Crystals that contain zirconium: computed elastic constant C11, formation energy and bulk modulus

Listed are 13 crystals that contain zirconium with their elastic constant C11, formation energy and bulk modulus, all calculated with PBEsol as implemented in the unnamed code.

| crystal | structure | C11 (GPa) | formation energy (eV/atom) | bulk modulus (GPa) |
|---|---|---|---|---|
| Zr2Mo2CN | I-4m2 | 371.53 | −0.548 | 184 |
| Zr2TaWN2 | P4mm | 319.11 | −0.572 | 170 |
| Zr3C2 | R-3c | 285.22 | −0.696 | 185 |
| ZrTa6C7 | R-3m | 616.91 | −0.734 | 328 |
| Zr5Al2C3 | R-3m | 302.40 | −0.774 | 143 |
| Zr2GaC | P6_3/mmc | 280.05 | −0.803 | 138 |
| ZrHfSi2S8 | I-4m2 | 154.47 | −1.071 | 92 |
| Zr3RuN4 | I4/mmm | 529.47 | −1.320 | 275 |
| ZrTi2TaN4 | P4mm | 511.32 | −1.681 | 296 |
| ZrHfCO | P3m1 | 440.31 | −1.807 | 218 |
| ZrHf2TiN4 | I4/mmm | 610.67 | −1.875 | 280 |
| ZrZnO3 | R-3 | 289.36 | −2.572 | 166 |
| SrCaZr2O6 | Fm-3m | 347.97 | −3.254 | 166 |

Knowing the formation energy of a crystal here says little about its elastic constant C11. The formation energies span −3.254 eV/atom (SrCaZr2O6) to −0.548 eV/atom (Zr2Mo2CN).